Band gaps for a set of crystals of space group P3m1

In the table below are the band gaps of 9 crystals of space group P3m1. These values were not taken from elsewhere but calculated by us with TASK in GPAW 26.7.0. The structures used here were relaxed beforehand with PBEsol. Unlike the other columns, the mean atomic mass was not calculated but taken from the formula of each crystal.

```
crystal    band gap (eV)  mean atomic mass (u)
Al7GaN8             5.00                  23.2
GaAlAs2             1.79                  61.6
HgCdSe2             0.77                 117.7
AlIn2P3             2.40                  58.3
SiGe3               0.78                  61.5
MgZn2Te3            2.78                  89.6
MgZnO2              3.35                  30.4
ScAl7N8             4.07                  21.6
ZnBeCdTe3           2.49                  94.9
```

In most cases, the crystals whose band gap is larger are those whose mean atomic mass is lower. The comparison between ZnBeCdTe3 and SiGe3 runs the other way. Although the band gap of ZnBeCdTe3 is larger, at 2.49 eV against 0.78 eV, its mean atomic mass is higher, at 94.9 u against 61.5 u. Although the band gap of HgCdSe2 (0.77 eV) is very close to that of SiGe3 (0.78 eV), the two differ clearly in mean atomic mass, with 117.7 u against 61.5 u.